### Computed gap between filled and empty levels and maximum atomic spin moment: point defects in crystals that contain aluminium

Each row of the table below is one of 7 point defects in crystals that contain aluminium. The columns give the gap between filled and empty levels and maximum atomic spin moment, which we calculated with vdW-DF-cx in SIESTA 5.4.2. Before these calculations, the crystal structures had been relaxed with PBEsol.

| crystal | crystal structure | defect | gap between filled and empty levels (eV) | max. spin moment of an atom (μB) |
|---|---|---|---|---|
| ScAlGa2O6 | R3 | Cd-doped, cell of 40 atoms | 0.000 | 0.101 |
| BaAl2B2O7 | R32 | Ba vacancy, cell of 47 atoms | 0.000 | 0.198 |
| AlN | wurtzite | Ge-doped, cell of 48 atoms | 0.000 | 0.223 |
| Al3NO3 | R-3m | N vacancy, cell of 55 atoms | 0.216 | 0.357 |
| ScAl2GaN4 | Pm | C-doped, +3% biaxial strain in the (010) plane, cell of 32 atoms | 0.543 | 0.486 |
| TaAlO4 | Cmmm | W-doped, cell of 24 atoms | 0.057 | 0.499 |
| Al2O3 | R-3c | P-doped, cell of 40 atoms | 0.708 | 0.594 |

The gap between filled and empty levels and the maximum atomic spin moment tended to move together. Crystals whose gap between filled and empty levels was larger mostly had a maximum atomic spin moment that was larger. The trend breaks for the N vacancy in Al3NO3 and W-doped TaAlO4. Although the gap between filled and empty levels of the N vacancy in Al3NO3 is larger (0.216 eV, compared with 0.057 eV for W-doped TaAlO4), the maximum atomic spin moment of the N vacancy in Al3NO3 is smaller (0.357 μB, compared with 0.499 μB).